## Crystals of two elements: elastic constant C11, elastic constant C12 and Young's modulus

For 15 crystals of two elements we have calculated the elastic constant C11, elastic constant C12 and Young's modulus with LDA, using Quantum ESPRESSO, and the results are collected in the following table.

```
crystal              C11 (GPa)  C12 (GPa)  Young's modulus (GPa)
BN (P-6m2)                 923      222.6                  239.6
ScN (rock salt)            467      110.2                  421.5
HfH2 (I4/mmm)              271      116.5                  104.8
LaS (rock salt)            237       26.0                  117.3
Li2O (antifluorite)        229       26.7                  185.9
SnC (zinc blende)          222      103.9                  226.9
HfAu2 (I4/mmm)             207      201.4                  117.3
TiC (zinc blende)          203      173.2                   94.5
LaP (rock salt)            192       27.2                  119.8
Cd3Pd2 (P-3m1)             161      111.8                   75.2
AlP (wurtzite)             158       63.2                  117.3
AlP (zinc blende)          133       68.7                  121.1
Li2S (antifluorite)         92       23.1                   86.3
AuBr (rock salt)            85       76.7                   11.3
LiPb (CsCl type)            54       34.5                   37.9
```

In the table, ScN has the highest Young's modulus and AuBr the lowest, with values of 421.5 GPa and 11.3 GPa respectively. The table suggests that the elastic constant C11 generally follows the Young's modulus: crystals whose Young's modulus is higher mostly have an elastic constant C11 that is higher too.

AlP (zinc blende) is one case that doesn't fit. Its Young's modulus of 121.1 GPa is higher than the 104.8 GPa of HfH2. Its elastic constant C11 of 133 GPa is lower than the 271 GPa of HfH2. Another case of this kind is AlP (wurtzite) set beside TiC: the Young's modulus of AlP (wurtzite) is higher (117.3 GPa versus 94.5 GPa), whereas its elastic constant C11 is lower, 158 GPa against 203 GPa for TiC.